### Crystals that contain oxygen: volume per atom and minimum optical phonon frequency

Calculations with MACE-MPA-0, performed in MACE 0.3.16, provide the volume per atom and minimum optical phonon frequency of the 8 crystals that contain oxygen gathered in the following table. The mean atomic mass listed in the table follows from the formula alone and was not computed.

| crystal | structure | mean atomic mass (u) | volume per atom (Å³) | min. optical phonon at Γ (cm⁻¹) |
|---|---|---|---|---|
| AlBi3O6 | Cm | 75 | 15.013 | -130.4 |
| ZrSn2Pb3O9 | Cmm2 | 73 | 14.613 | -64.0 |
| SrCaMoO4 | I4mm | 41 | 14.215 | -90.7 |
| Ba3HfTi2O9 | P4/mmm | 55 | 13.726 | -276.9 |
| Mg3CdO4 | P3m1 | 31 | 13.252 | 60.8 |
| ZrHfO4 | I4_1md | 56 | 13.032 | 74.0 |
| MgOsO3 | R-3 | 53 | 10.646 | -80.4 |
| AlHO2 | Pmn2_1 | 15 | 7.295 | 275.3 |

In most cases, a crystal with a larger volume per atom than another also has a higher mean atomic mass. An example of an exception is provided by SrCaMoO4 and ZrHfO4. The volume per atom is larger for SrCaMoO4 (14.215 Å³) than for ZrHfO4 (13.032 Å³), but the mean atomic mass is lower for SrCaMoO4, at 41 u against 56 u. The volume per atom ranges from 7.295 Å³ for AlHO2 to 15.013 Å³ for AlBi3O6. Although the volume per atom of Mg3CdO4 (13.252 Å³) is close to that of ZrHfO4 (13.032 Å³), the mean atomic mass is quite different: 31 u for Mg3CdO4 against 56 u for ZrHfO4.

A negative entry in this table of phonon frequencies should be read as an imaginary frequency. Such a frequency indicates that the structure is not stable in this form.